Here we list 10 crystals that contain oxygen together with their minimum direct gaps. The values are results of G0W0@PBEsol calculations that we run in VASP. A relaxation with PBEsol provides the crystal structures for these calculations. Unlike the other values, the mean atomic mass follows directly from the formula.

| crystal | mean atomic mass (u) | minimum direct gap (eV) |
|---|---|---|
| SiGeO4 (P2_1/c) | 27.5 | 5.51 |
| MgZnO2 (P-4m2) | 30.4 | 3.78 |
| Li2PdO2 (Immm) | 30.5 | 3.43 |
| ZrSiO4 (Cmmm) | 30.6 | 3.29 |
| TeSO6 (R-3) | 32.0 | 2.84 |
| ZrTi2GeO8 (Cmm2) | 32.3 | 3.19 |
| CaZnO2 (I4_1/amd) | 34.4 | 4.61 |
| HfTi3O8 (P2/m) | 37.5 | 3.61 |
| ScTaO4 (Pc) | 48.3 | 4.63 |
| KHf2BiO6 (Amm2) | 70.1 | 5.29 |

The table places SiGeO4 at one end of the minimum direct gap range, with 5.51 eV, and TeSO6 at the other, with 2.84 eV. Sorting by mean atomic mass does not bring the minimum direct gap values into any clear order.